VASP 6.6.1 calculations with PBE0 supplied the minimum direct gaps of the 9 crystals of three elements tabulated below. Relaxed structures served as input, obtained beforehand with PBEsol. Mean atomic masses in the table come directly from the formulas, not from the calculations.

```
crystal	mean atomic mass (u)	minimum direct gap (eV)
TaFeSb (half-Heusler)	119.52	3.18
GeSn3Te4 (R3m)	117.39	0.93
YCuTe2 (P3m1)	101.91	2.72
Zn3BeTe4 (R3m)	89.44	3.23
ScBiO3 (P3m1)	60.39	3.01
SrZrO3 (cubic perovskite)	45.37	6.05
ScInO3 (P6_3/mmc)	41.55	4.66
CaTiO3 (cubic perovskite)	27.19	4.65
Ti3SiO8 (Cmmm)	24.97	3.87
```

Between GeSn3Te4, at 0.93 eV, and SrZrO3, at 6.05 eV, lie all other minimum direct gaps of the table. A higher mean atomic mass goes, on the whole, with a smaller minimum direct gap. Against the trend, SrZrO3 combines a higher mean atomic mass than Ti3SiO8 (45.37 u versus 24.97 u) with a larger minimum direct gap (6.05 eV versus 3.87 eV). Also at odds with the tendency is TaFeSb relative to YCuTe2. Its mean atomic mass (119.52 u) is higher than that of YCuTe2 (101.91 u), and still its minimum direct gap (3.18 eV) is larger than the value for YCuTe2 (2.72 eV). The 3 crystals that contain tellurium have a mean minimum direct gap of 2.29 eV. The others average 4.24 eV. Close in mean atomic mass at 119.52 u and 117.39 u, TaFeSb and GeSn3Te4 stand well apart in minimum direct gap, at 3.18 eV and 0.93 eV.